## Calculated refractive index at 589 nm and minimum direct gap of crystals of four elements

Using VASP 6.6.1 at the TASK level, we have calculated the refractive index at 589 nm and minimum direct gap of 9 crystals of four elements. The results are collected in the table below. Prior to these calculations, all structures were relaxed using r2SCAN. Values of the mean atomic mass are derived from the formula rather than from the calculations. It should be borne in mind that such calculations cannot show whether every crystal considered here can be made, and some are purely hypothetical.

| crystal | structure | refractive index at 589 nm | mean atomic mass (u) | minimum direct gap (eV) |
|---|---|---|---|---|
| CuSiBiS | R3m | 3.8 | 83 | 1.16 |
| HfSnPb2O6 | P4/mmm | 2.2 | 81 | 3.98 |
| ZrSnPb2O6 | P4/mmm | 2.3 | 72 | 3.89 |
| La2AlInO6 | R-3 | 2.0 | 52 | 5.89 |
| Mg2Zn3TeS4 | R3m | 2.2 | 50 | 1.66 |
| CuSiAsS | R3m | 3.3 | 50 | 1.15 |
| ZnCu2GeS4 | I-4 | 3.2 | 49 | 1.50 |
| LuScC3N6 | Cm | 2.2 | 31 | 3.30 |
| YScC3N6 | Cm | 2.2 | 23 | 3.29 |

On the whole, the data show an inverse tendency, with a lower refractive index at 589 nm mostly found alongside a larger minimum direct gap. ZrSnPb2O6 and Mg2Zn3TeS4 run counter to this tendency. The minimum direct gap of ZrSnPb2O6 (3.89 eV) exceeds that of Mg2Zn3TeS4 (1.66 eV), whereas the refractive index at 589 nm of ZrSnPb2O6 (2.3) is higher than that of Mg2Zn3TeS4 (2.2). The refractive index at 589 nm is highest for CuSiBiS, at 3.8, and lowest for La2AlInO6, at 2.0.